For this exercise I calculated the density and volume per atom of 10 crystals with the spinel structure that contain oxygen with PBE, running VASP 6.6.1, and collected the results in the table below. Unlike the other columns, the mean atomic mass needs no calculation beyond the formula.

| crystal | mean atomic mass (u) | density (g/cm³) | volume per atom (Å³) |
|---|---|---|---|
| SnBi2O4 | 85.81 | 7.70 | 18.50 |
| FePb2O4 | 76.32 | 8.04 | 15.76 |
| Hf2SiO4 | 64.15 | 9.26 | 11.51 |
| Cd2SnO4 | 58.22 | 6.66 | 14.51 |
| In2CdO4 | 58.01 | 6.64 | 14.50 |
| MgNb2O4 | 39.16 | 5.51 | 11.80 |
| ZnGa2O4 | 38.40 | 5.89 | 10.82 |
| SrTi2O4 | 35.34 | 4.41 | 13.30 |
| ZnAl2O4 | 26.19 | 4.46 | 9.75 |
| FeAl2O4 | 24.83 | 4.13 | 9.97 |

A larger volume per atom tends to come with a higher mean atomic mass here, although the pattern is not strict. Not every pair fits. The mean atomic mass of In2CdO4 is lower than that of Hf2SiO4 (58.01 u against 64.15 u), although the volume per atom of In2CdO4 is larger (14.50 Å³ against 11.51 Å³). The volume per atom ranges from 9.75 Å³ for ZnAl2O4 up to 18.50 Å³ for SnBi2O4.